This table brings together 14 crystals that contain ruthenium and their formation energy and density of states near the Fermi level. The numbers come from r2SCAN calculations run in GPAW. Keep in mind that the mean atomic mass column is taken from the formula, not from the calculations.

| crystal | structure | formation energy (eV/atom) | DOS within 0.2 eV of the Fermi level (states/eV per atom) | mean atomic mass (u) |
|---|---|---|---|---|
| ZrRu3Si2Ge2 | Pm | -0.36 | 0.433 | 74.5 |
| NbCo2Ru | P4/mmm | -0.05 | 0.916 | 78.0 |
| Al3CuRu | I4mm | -0.47 | 0.240 | 49.1 |
| TiPtRu2Si4 | Pm | -0.61 | 0.207 | 69.7 |
| ZrNiRuSi2 | I-4m2 | -0.82 | 0.441 | 61.4 |
| TaVRu2 | P4/mmm | -0.32 | 0.868 | 108.5 |
| RuMoSi | half-Heusler | -0.29 | 0.151 | 75.0 |
| Ta3NbRu4 | I4/mmm | -0.34 | 0.772 | 130.0 |
| TaNbRu6 | P4/mmm | -0.18 | 1.104 | 110.0 |
| LaRu3Si2 | P6/mmm | -0.67 | 0.750 | 83.0 |
| NbCoIrRu | Pmmm | -0.30 | 0.803 | 111.3 |
| HfTaRu4Si4 | P4/mmm | -0.56 | 0.486 | 87.6 |
| VRu3 | Cu3Au type | -0.09 | 1.127 | 88.5 |
| SrRuO3 | I4/mcm | -2.04 | 0.249 | 47.3 |

Of all the crystals in the table, VRu3 has the highest density of states near the Fermi level at 1.127 states/eV per atom, while RuMoSi has the lowest density of states near the Fermi level at 0.151 states/eV per atom. The density of states near the Fermi level and the mean atomic mass mostly go up together in this table: a higher density of states near the Fermi level usually comes with a higher mean atomic mass. VRu3 goes against this: its density of states near the Fermi level is higher than that of Ta3NbRu4 (1.127 states/eV per atom against 0.772 states/eV per atom), yet its mean atomic mass is lower (88.5 u against 130.0 u).